Gap between filled and empty levels and maximum atomic spin moment of point defects in crystals that contain oxygen

Each of the 10 point defects in crystals that contain oxygen below appears with its gap between filled and empty levels and maximum atomic spin moment. The values come from calculations with PBEsol in CP2K. A prior relaxation with HSE06 supplies the crystal structures for these calculations.

| crystal | crystal structure | defect | gap between filled and empty levels (eV) | max. spin moment of an atom (μB) |
|---|---|---|---|---|
| BaTiO3 | R3m | Ge-doped, cell of 35 atoms | 0.6 | 1.55 |
| TiO2 | I4_1/amd | Na-doped, cell of 54 atoms | 1.0 | 0.46 |
| V2O5 | C2/c | 3.33% N | 0.6 | 0.87 |
| SrTiO3 | I4/mcm | C-doped, cell of 40 atoms | 0.8 | 1.52 |
| ZrSiO4 | I4_1/amd | As-doped, cell of 48 atoms | 0.9 | 0.87 |
| HfO2 | P2_1/c | As-doped, cell of 24 atoms | 0.5 | 0.67 |
| MgO | rock salt | 12.5% Nb | 0.0 | 2.95 |
| Al2O3 | Pbcn | Hg-doped, cell of 40 atoms | 0.3 | 0.22 |
| Nb2O5 | C2/c | Pt-doped, cell of 28 atoms | 0.2 | 0.62 |
| LaVO4 | P2_1/c | Ti-doped, cell of 24 atoms | 0.6 | 0.66 |

MgO with 12.5% Nb has the smallest gap between filled and empty levels of the set and Na-doped TiO2 the largest, with 0.0 eV and 1.0 eV. In this set, the maximum atomic spin moment does not follow the gap between filled and empty levels in any recognizable way. Of the crystals in the table, 3 contain titanium. Their mean gap between filled and empty levels is 0.8 eV, against 0.4 eV for the remainder.